We calculated the volume per atom and formation energy of 12 crystals that contain neodymium with PBE in VASP and list the results below. The mean atomic mass is not a calculated result but follows directly from the chemical formula.

| crystal | structure | mean atomic mass (u) | volume per atom (Å³) | formation energy (eV/atom) |
|---|---|---|---|---|
| NdAl4Fe4Ni4 | I4/mmm | 54.64 | 13.67 | -0.26 |
| NdCo10Si2 | P4/nmm | 60.75 | 12.27 | -0.24 |
| NdNi6Sn6 | Cmcm | 92.97 | 17.27 | -0.29 |
| NdTbNi2C8 | I4/mmm | 43.05 | 9.45 | 0.81 |
| NdMnSi3 | P6_3/mmc | 56.69 | 16.71 | -0.48 |
| NdNi4C4 | P4_2/n | 47.45 | 10.55 | 0.13 |
| Nd3AlNiS7 | P6_3 | 61.90 | 21.83 | -1.86 |
| NdFeB3C | Pbam | 40.75 | 9.97 | -0.28 |
| Nd3Ni2Si3 | Cmcm | 79.30 | 20.16 | -0.70 |
| NdMn9Si4 | I4/mcm | 53.64 | 12.87 | -0.37 |
| NdErFe17 | R3m | 66.36 | 13.59 | 0.02 |
| NdVGa3 | P6_3/mmc | 80.87 | 19.51 | -0.41 |

Crystals with a higher formation energy tend to have a smaller volume per atom. The trend does not hold for NdErFe17 relative to NdFeB3C. The formation energy is higher for NdErFe17 (0.02 eV/atom) than for NdFeB3C (-0.28 eV/atom), while the volume per atom is larger for NdErFe17 (13.59 Å³) than for NdFeB3C (9.97 Å³). These calculations say nothing about whether each crystal can be made. Some of them exist only on paper.